## Computed surface energy and mean nearest-neighbour distance for films that contain vanadium

For this table we took 9 films that contain vanadium and ran PET-OMAD-S calculations in UPET to get their surface energy and mean nearest-neighbour distance.

| crystal | crystal structure | film | surface energy (J/m²) | mean nearest-neighbour distance (Å) |
|---|---|---|---|---|
| TaV(100) | Cmmm | 4.8 Å | 2.586 | 2.53 |
| V3B2(100) | P4/mbm | 8.5 Å | 3.954 | 2.02 |
| VSbTe4(100) | Pmn2_1 | 5.4 Å | 0.267 | 2.62 |
| VNi2(100) | Immm | 5.1 Å | 2.962 | 2.39 |
| VMn(110) | CsCl type | 9.9 Å | 3.131 | 2.41 |
| VWC(100) | Pmn2_1 | 4.4 Å | 3.593 | 1.98 |
| ScVSi2(100) | Pmn2_1 | 7.2 Å | 1.749 | 2.47 |
| TiVSi4(010) | Amm2 | 7.0 Å | 2.020 | 2.45 |
| ScVB2(100) | Pmn2_1 | 4.6 Å | 2.711 | 2.00 |

VSbTe4(100) stood out with the largest mean nearest-neighbour distance of the set, 2.62 Å, and VWC(100) with the smallest mean nearest-neighbour distance, 1.98 Å. Crystals whose mean nearest-neighbour distance was larger usually had a surface energy that was lower, with some exceptions. Take VMn(110) and ScVB2(100). VMn(110) had a larger mean nearest-neighbour distance (2.41 Å vs. 2.00 Å) but a higher surface energy (3.131 J/m² vs. 2.711 J/m²), which went against the trend.